# Computed values of elastic constant C33, elastic constant C44 and band gap across crystals that contain scandium

The table below lists the elastic constant C33, elastic constant C44 and band gap of 15 crystals that contain scandium, calculated with rVV10 in the unnamed plane-wave code.

| crystal | C33 (GPa) | C44 (GPa) | band gap (eV) |
|---|---|---|---|
| Sc2Te2Se (R-3m) | 49.96 | 14 | 0.210 |
| ScGeSb3S7 (P3m1) | 49.54 | 17 | 0.693 |
| ScSbTe2Se (R3m) | 49.36 | 19 | 0.793 |
| Sc2Ge2S5 (P-3m1) | 63.11 | 14 | 1.079 |
| Sc2TeSe2 (R-3m) | 46.30 | 10 | 0.980 |
| Sc5InSbN5 (P3m1) | 144.16 | 38 | 0.000 |
| Sc3GeSbSe7 (P3m1) | 52.64 | 13 | 0.844 |
| Sc2Ge2Te5 (P-3m1) | 54.99 | 17 | 0.723 |
| ScSiSe3 (P-31m) | 37.06 | 8 | 1.119 |
| ScGeSnSbTe5 (P3m1) | 61.63 | 29 | 0.479 |
| MgSc2Se4 (R-3m) | 37.54 | 6 | 1.421 |
| ScSiS3 (P-31m) | 37.88 | 7 | 1.114 |
| ScGe2SbTe5 (P3m1) | 66.03 | 26 | 0.423 |
| Sc4GeTe7 (P-3m1) | 49.45 | 14 | 0.515 |
| ScSiSe3 (R-3) | 37.58 | 9 | 1.202 |

No crystal in the table exceeds the band gap of MgSc2Se4, which is 1.421 eV, and none falls below that of Sc5InSbN5, which is 0.000 eV. In general, the elastic constant C44 is lower where the band gap is larger, with some exceptions. Not every pair follows the trend, however. ScSbTe2Se has a larger band gap than Sc2Te2Se, with 0.793 eV compared with 0.210 eV, but its elastic constant C44 of 19 GPa is higher than the 14 GPa of Sc2Te2Se.